**Computed values for crystals that contain platinum: volume per atom, density and density of states near the Fermi level**

Below are the volume per atom, density and density of states near the Fermi level of 9 crystals that contain platinum. All values come from calculations with PBEsol in Quantum ESPRESSO 7.5.

\begin{tabular}{lrrrr}
\hline
crystal & structure & volume per atom (Å³) & density (g/cm³) & DOS within 0.2 eV of the Fermi level (states/eV per atom) \\
\hline
Pt4Si3Ge & Pm & 15.169 & 12.82 & 0.234 \\
CuHgPt2 & Heusler & 15.284 & 17.77 & 0.257 \\
PtTeS & P3m1 & 20.151 & 9.74 & 0.270 \\
Cu6Pt & R-3m & 12.038 & 11.36 & 0.329 \\
AlIn5Pt3 & P3m1 & 20.774 & 10.54 & 0.379 \\
ZnPt & P2\_13 & 14.266 & 15.16 & 0.403 \\
PtSi & rock salt & 15.531 & 11.93 & 0.412 \\
ZrPt3Si3Ge & Pm & 15.760 & 10.98 & 0.444 \\
LaInPt & P-62m & 23.161 & 10.73 & 0.746 \\
\hline
\end{tabular}

With 23.161 Å³, the volume per atom of LaInPt is the largest in the table. The volume per atom of Cu6Pt, 12.038 Å³, is the smallest. There is a general trend in the table. When the volume per atom is larger, the density is in most cases lower. Compare CuHgPt2 with Cu6Pt: the volume per atom is larger for CuHgPt2 (15.284 Å³) than for Cu6Pt (12.038 Å³), while the density of CuHgPt2 (17.77 g/cm³) is higher than that of Cu6Pt (11.36 g/cm³). This is an exception to the tendency. The atoms of CuHgPt2 take up more room than those of Cu6Pt, yet CuHgPt2 is denser. The reason is the mean atomic mass, which is 164 u for CuHgPt2 and 82 u for Cu6Pt. CuHgPt2 and PtSi almost share a volume per atom (15.284 Å³, 15.531 Å³), while their density values, 17.77 g/cm³ and 11.93 g/cm³, lie clearly apart.